**Table: distance to the site's neighbours and substitution energy for point defects in crystals that contain selenium**

Below are the distance to the site's neighbours and substitution energy of 9 point defects in crystals that contain selenium. None of these numbers comes from experiment. They were all calculated in UPET 0.3.1 at the PET-OMat-S+D3(BJ) level.

```
crystal     crystal structure                      defect  mean distance to neighbours (Å)  substitution energy (eV)
BiSe                    P-3m1  Pb-doped, cell of 36 atoms                           3.0370                      −0.5
WSeS                    P-6m2  Mo-doped, cell of 36 atoms                           2.5207                      −0.4
ZrSnSeS3                 P3m1  Sb-doped, cell of 24 atoms                           2.6444                       1.0
BiSbSe2Br2             P2_1/m  As-doped, cell of 24 atoms                           2.7175                       1.1
WMo3Se8                  Pmm2  Fe-doped, cell of 24 atoms                           2.4558                       1.9
GaIn3Se3S                P3m1  Sb-doped, cell of 32 atoms                           2.7883                       1.9
Mo4Se3S5                 P3m1  Fe-doped, cell of 36 atoms                           2.2995                       2.4
W2Mo2Se5S3               P3m1  In-doped, cell of 36 atoms                           2.6798                       3.9
MoSe2                P6_3/mmc  Sb-doped, cell of 24 atoms                           2.7157                       4.4
```

In this set, Sb-doped MoSe2 has the highest substitution energy: 4.4 eV. Pb-doped BiSe lies at the other end, with −0.5 eV. Now compare substitution energy and distance to the site's neighbours. In this table there is no clear relation between them. In this table, 4 crystals contain molybdenum. Their mean substitution energy is 3.1 eV. The remaining crystals average 0.6 eV.

These are neutral defects. Their energies are given for atoms exchanged with the pure elements.